All 16 crystals with the fcc structure in the table were calculated in VASP with HSE06, and the density and volume per atom given are the resulting values.

| crystal | density (g/cm³) | volume per atom (Å³) |
|---|---|---|
| Cs | 1.8 | 123.10 |
| Rb | 1.5 | 92.04 |
| K | 0.9 | 74.25 |
| Sr | 2.5 | 58.57 |
| Ca | 1.5 | 43.07 |
| Na | 1.0 | 37.76 |
| Bi | 11.2 | 30.89 |
| Pb | 11.2 | 30.67 |
| Sn | 7.2 | 27.30 |
| In | 7.1 | 26.78 |
| Sb | 7.7 | 26.13 |
| Hf | 13.3 | 22.30 |
| Nb | 8.3 | 18.65 |
| Ag | 9.9 | 18.02 |
| Au | 18.5 | 17.71 |
| Cu | 8.8 | 12.01 |

A larger volume per atom tends to go with a lower density, although not in every case. This does not hold for Bi and Sb. The volume per atom of Bi is larger (30.89 Å³ against 26.13 Å³), but its density of 11.2 g/cm³ is higher than the 7.7 g/cm³ of Sb. Density is mean atomic mass over volume per atom, so the heavier atoms of Bi (209.0 u, compared with 121.8 u for Sb) outweigh its larger volume per atom and make it the denser crystal. The volume per atom of Ag and of Au is nearly identical, at 18.02 Å³ and 17.71 Å³, yet the density is 9.9 g/cm³ for Ag and 18.5 g/cm³ for Au.